# Table of work function and surface energy for films with (001) faces

Calculations with r2SCAN in the unnamed plane-wave code gave the work function and surface energy of the 13 films with (001) faces listed here.

| crystal | crystal structure | film | work function (eV) | surface energy (J/m²) |
|---|---|---|---|---|
| Pd(001) | fcc | 5.9 Å | 5.10 | 1.8 |
| Hf3CN2(001) | Immm | 9.6 Å | 2.78 | 2.7 |
| NbC(001) | rock salt | 13.4 Å | 3.66 | 1.5 |
| HfNbO4(001) | I4_1/a | 10.4 Å | 3.68 | 1.3 |
| SrSi2(001) | P4_132 | 9.8 Å | 3.59 | 0.9 |
| ScC(001) | rock salt | 18.5 Å | 4.32 | 1.5 |
| NbB(001) | Cmcm | 6.3 Å | 3.52 | 3.3 |
| AuSn4(001) | Ccce | 13.0 Å | 4.26 | 0.5 |
| NbNi4P2(001) | P4_2/mnm | 5.3 Å | 4.72 | 2.2 |
| IrO2(001) | Pa-3 | 7.3 Å | 5.53 | 2.1 |
| NbPSe(001) | Immm | 18.6 Å | 5.17 | 1.1 |
| HfTa2C3(001) | Immm | 19.2 Å | 4.17 | 3.9 |
| Ag(001) | fcc | 12.2 Å | 4.19 | 1.0 |

The surface energy ranged from 0.5 J/m² for AuSn4(001) to 3.9 J/m² for HfTa2C3(001). In these data, the work function did not follow the surface energy in any recognisable way. The 3 crystals that contain hafnium had a mean surface energy of 2.6 J/m², the others a mean of 1.6 J/m².